This table lists the density of states near the Fermi level and distance to the site's neighbours of 8 point defects in crystals that contain aluminium, calculated with r2SCAN in VASP 6.6.1.

```
crystal      crystal structure                      defect  DOS within 0.4 eV of the Fermi level (states/eV per atom)  mean distance to neighbours (Å)
Al5Ni2                P6_3/mmc  Co-doped, cell of 28 atoms                                                       0.33                            2.418
Li8AlGa3Rh4              P-43m  Hg-doped, cell of 32 atoms                                                       0.31                            2.687
Al2Ni                CdI2 type                    5.56% Cd                                                       0.41                            2.621
La2Al2I               P6_3/mmc                     12.5% S                                                       0.41                            3.199
Al2Cu                   I4/mcm                     12.5% V                                                       0.39                            2.565
CaAl2              cubic Laves                    12.5% Zr                                                       0.41                            3.261
Al5W3                     Pmmm                       5% Cd                                                       0.52                            2.848
AlNi7                    Fm-3m  Cd-doped, cell of 32 atoms                                                       1.01                            2.560
```

At 1.01 states/eV per atom, the density of states near the Fermi level of Cd-doped AlNi7 is the highest density of states near the Fermi level here. The lowest density of states near the Fermi level is that of Hg-doped Li8AlGa3Rh4, at 0.31 states/eV per atom. Knowing the density of states near the Fermi level of a crystal here doesn't tell you much about its distance to the site's neighbours.